The bulk modulus and maximum zone-centre phonon frequency without LO shift of 14 crystals that contain zinc were calculated with SevenNet-0 in SevenNet and are tabulated below. The column for mean atomic mass reflects the formula alone, not the calculations.

```json
[
  {"crystal": "ZnAg2PbS4", "structure": "I-42m", "bulk modulus (GPa)": 57, "mean atomic mass (u)": 77.07, "max. phonon at Γ, no LO shift (cm⁻¹)": 257.66},
  {"crystal": "Sc2Zn2O5", "structure": "P6_3/mmc", "bulk modulus (GPa)": 143, "mean atomic mass (u)": 33.41, "max. phonon at Γ, no LO shift (cm⁻¹)": 649.05},
  {"crystal": "ZnHgTeS", "structure": "R3m", "bulk modulus (GPa)": 41, "mean atomic mass (u)": 106.41, "max. phonon at Γ, no LO shift (cm⁻¹)": 251.74},
  {"crystal": "ZnBeS2", "structure": "R-3m", "bulk modulus (GPa)": 82, "mean atomic mass (u)": 34.63, "max. phonon at Γ, no LO shift (cm⁻¹)": 449.96},
  {"crystal": "ZnPdPb2O6", "structure": "R3", "bulk modulus (GPa)": 104, "mean atomic mass (u)": 68.22, "max. phonon at Γ, no LO shift (cm⁻¹)": 466.53},
  {"crystal": "Zn6As3P", "structure": "R-3m", "bulk modulus (GPa)": 62, "mean atomic mass (u)": 64.80, "max. phonon at Γ, no LO shift (cm⁻¹)": 259.70},
  {"crystal": "ZnCdSnO4", "structure": "Pmma", "bulk modulus (GPa)": 132, "mean atomic mass (u)": 51.50, "max. phonon at Γ, no LO shift (cm⁻¹)": 631.71},
  {"crystal": "ZnAl4CdO8", "structure": "Cm", "bulk modulus (GPa)": 166, "mean atomic mass (u)": 29.55, "max. phonon at Γ, no LO shift (cm⁻¹)": 728.80},
  {"crystal": "MgZnGa4O8", "structure": "F-43m", "bulk modulus (GPa)": 161, "mean atomic mass (u)": 35.47, "max. phonon at Γ, no LO shift (cm⁻¹)": 658.41},
  {"crystal": "MgZn2CdS4", "structure": "P3m1", "bulk modulus (GPa)": 59, "mean atomic mass (u)": 49.46, "max. phonon at Γ, no LO shift (cm⁻¹)": 331.58},
  {"crystal": "Zn11Cd", "structure": "Pmm2", "bulk modulus (GPa)": 66, "mean atomic mass (u)": 69.30, "max. phonon at Γ, no LO shift (cm⁻¹)": 169.60},
  {"crystal": "MgZn4S5", "structure": "R3m", "bulk modulus (GPa)": 67, "mean atomic mass (u)": 44.61, "max. phonon at Γ, no LO shift (cm⁻¹)": 338.54},
  {"crystal": "Zn2HgTe2Se", "structure": "P3m1", "bulk modulus (GPa)": 41, "mean atomic mass (u)": 110.92, "max. phonon at Γ, no LO shift (cm⁻¹)": 173.93},
  {"crystal": "Zn2Cd2SeS3", "structure": "P3m1", "bulk modulus (GPa)": 57, "mean atomic mass (u)": 66.34, "max. phonon at Γ, no LO shift (cm⁻¹)": 299.17}
]
```

Bulk modulus and maximum zone-centre phonon frequency without LO shift tend to rise together, a higher bulk modulus mostly going with a higher maximum zone-centre phonon frequency without LO shift. Although the bulk modulus of Zn11Cd is higher than that of Zn2Cd2SeS3 (66 GPa against 57 GPa), its maximum zone-centre phonon frequency without LO shift is lower (169.60 cm⁻¹ against 299.17 cm⁻¹). For the 5 crystals that contain oxygen, the mean bulk modulus is 141 GPa, against 59 GPa for the others.